Below we give the degree of spin polarisation near the Fermi level and maximum atomic spin moment for 15 crystals that contain iron, as calculated with r2SCAN+rVV10 in VASP. The crystal structures come from a prior relaxation with PBE. We obtain the mean atomic mass from the chemical formula, not from the calculations.

\begin{tabular}{lrrr}
\hline
crystal & degree of spin polarisation (\%) & mean atomic mass (u) & max. spin moment of an atom (μB) \\
\hline
LaTiFe2O6 (P3m1) & 100.0 & 39 & 3.91 \\
La2TiFeO6 (P4/mmm) & 66.3 & 48 & 3.69 \\
FeNi3 (Cu3Au type) & 57.8 & 58 & 3.19 \\
FePd (R-3m) & 68.3 & 81 & 3.16 \\
MnFe (CsCl type) & 87.8 & 55 & 2.98 \\
Fe2As (P4/nmm) & 35.1 & 62 & 2.88 \\
SrFeCO2 (P4/mmm) & 15.4 & 37 & 2.88 \\
Fe3Ni2 (C2/m) & 63.5 & 57 & 2.88 \\
FeCo (Cmmm) & 63.9 & 57 & 2.75 \\
GaFe6Bi (P-6m2) & 38.0 & 77 & 2.75 \\
FeGe (P2\_13) & 38.3 & 64 & 2.10 \\
FeN (NiAs type) & 26.5 & 35 & 1.78 \\
MgFe2B2 (I4/mmm) & 11.7 & 32 & 1.71 \\
YFe2B2 (I4/mmm) & 43.4 & 44 & 1.08 \\
LaTiFe4Si4 (C2/m) & 36.7 & 52 & 1.00 \\
\hline
\end{tabular}

A larger maximum atomic spin moment mostly goes with a higher degree of spin polarisation near the Fermi level in this set. The trend does not hold for SrFeCO2 and YFe2B2. Although the maximum atomic spin moment of SrFeCO2 is larger (2.88 μB against 1.08 μB), its degree of spin polarisation near the Fermi level is lower (15.4 % against 43.4 %).